Density, maximum atomic spin moment and mean nearest-neighbour distance for a set of crystals that contain copper

This table contains 8 crystals that contain copper. Their density, maximum atomic spin moment and mean nearest-neighbour distance were computed with PBEsol in Quantum ESPRESSO.

| crystal | structure | density (g/cm³) | max. spin moment of an atom (μB) | mean nearest-neighbour distance (Å) |
|---|---|---|---|---|
| CoNiCuRu | F-43m | 10.0 | 2.0 | 2.4777 |
| Co2NiCu | R-3m | 9.4 | 1.7 | 2.4450 |
| CoCuPt2 | I-4m2 | 16.2 | 1.9 | 2.6158 |
| Co2NiCu2 | Immm | 9.4 | 1.7 | 2.4464 |
| CuRu3 | Cu3Au type | 11.7 | 0.4 | 2.6400 |
| CoCu | Cmmm | 9.3 | 1.7 | 2.3993 |
| Ni2CuO4 | spinel | 6.2 | 0.2 | 1.9206 |
| VCuBr2F | P2/m | 5.0 | 2.0 | 2.2914 |

A larger mean nearest-neighbour distance is in general accompanied by a higher density. The tendency is not followed by CuRu3 and CoCuPt2. Although the mean nearest-neighbour distance of CuRu3 is larger (2.6400 Å against 2.6158 Å), its density is lower than that of CoCuPt2 (11.7 g/cm³ against 16.2 g/cm³). CoCuPt2 and CuRu3 are nearly alike in mean nearest-neighbour distance (2.6158 Å and 2.6400 Å) yet differ clearly in density (16.2 g/cm³ and 11.7 g/cm³). Values of mean nearest-neighbour distance extend from 1.9206 Å, calculated for Ni2CuO4, up to 2.6400 Å, calculated for CuRu3.